## Density of states near the Fermi level and maximum shift of a host atom of point defects in crystals that contain carbon

Below are calculated values of the density of states near the Fermi level and maximum shift of a host atom for 6 point defects in crystals that contain carbon, obtained with PBEsol in the unnamed code.

```
crystal    crystal structure                                                defect  DOS within 0.4 eV of the Fermi level (states/eV per atom)  max. shift of a host atom (Å)
Si3Ge3SnC               Pmm2  Ge vacancy (next to 2 Si and 2 Sn), cell of 31 atoms                                                      0.218                            1.6
VSiC2                   P3m1                      V interstitial, cell of 49 atoms                                                      0.458                            1.3
Si2Ge3C                 P3m1                    Ge-on-C antisite, cell of 54 atoms                                                      0.135                            0.3
Ta2Nb4C3                  Cm            Ta vacancy (site 2 of 2), cell of 26 atoms                                                      0.522                            0.1
Hf2Ti2C3N               R-3m                           N vacancy, cell of 31 atoms                                                      0.246                            0.1
Ta2CN                 Cmc2_1                     C-on-N antisite, cell of 32 atoms                                                      0.536                            0.0
```

The maximum shift of a host atom is largest for the Ge vacancy in Si3Ge3SnC (1.6 Å) and smallest for the C-on-N antisite in Ta2CN (0.0 Å). On the whole, crystals with a larger maximum shift of a host atom tend to have a lower density of states near the Fermi level, although the trend is not without exceptions. A counterexample is the Ge vacancy in Si3Ge3SnC, whose maximum shift of a host atom (1.6 Å) is larger than that of the Ge-on-C antisite in Si2Ge3C (0.3 Å) but whose density of states near the Fermi level (0.218 states/eV per atom) is higher than the value for the Ge-on-C antisite in Si2Ge3C (0.135 states/eV per atom). For the 3 crystals that contain silicon, the mean maximum shift of a host atom comes to 1.1 Å, and for the rest it comes to 0.1 Å.